Each row of the table belongs to one of 15 point defects in crystals that contain tellurium and shows its maximum atomic spin moment and gap between filled and empty levels, as VASP calculates them with HSEsol. Before these calculations, the crystal structures were relaxed with PBEsol.

```
crystal     crystal structure                                      defect  max. spin moment of an atom (μB)  gap between filled and empty levels (eV)
MnTe                   Cmc2_1            N interstitial, cell of 33 atoms                             4.416                                       1.1
AlGaTe2                     –           Si-doped, sheet, cell of 36 atoms                             0.133                                       0.0
CdTe                 wurtzite                Cd vacancy, cell of 35 atoms                             0.162                                       0.0
Al6Te2Se3S                  –           As-doped, sheet, cell of 36 atoms                             0.283                                       1.0
InTlTe5                   I-4  Te vacancy (4-fold site), cell of 27 atoms                             0.000                                       0.0
Sr2CuTeO6                I4/m                                     16.7% N                             0.730                                       1.6
CrGeTe3                     –                             16.7% Al, sheet                             3.364                                       1.1
Na6MnTe4               P6_3mc                                    12.5% Sb                             4.380                                       0.5
MgCdTe2                  P3m1                  Bi-doped, cell of 36 atoms                             0.033                                       0.0
MgZnTe2                 P-4m2                  Au-doped, cell of 32 atoms                             0.150                                       0.3
ZnCdTe2                  P3m1                  Bi-doped, cell of 36 atoms                             0.041                                       0.0
MgTe                 wurtzite                  Sb-doped, cell of 36 atoms                             0.289                                       0.6
Sb2Te2Se                    –         Sb vacancy, sheet, cell of 34 atoms                             0.205                                       0.1
Sb4Te2SeS3                  –           Sn-doped, sheet, cell of 40 atoms                             0.176                                       0.4
BiSbTe3                     –           Mn-doped, sheet, cell of 20 atoms                             4.197                                       0.1
```

The maximum atomic spin moment ranges from 0.000 μB for the Te vacancy in InTlTe5 to 4.416 μB for the N interstitial in MnTe. In most cases, a crystal with a larger gap between filled and empty levels also shows a larger maximum atomic spin moment. The tendency does not hold for As-doped Al6Te2Se3S and Mn-doped BiSbTe3. Although As-doped Al6Te2Se3S has a larger gap between filled and empty levels (1.0 eV against 0.1 eV), its maximum atomic spin moment is smaller than that of Mn-doped BiSbTe3 (0.283 μB against 4.197 μB).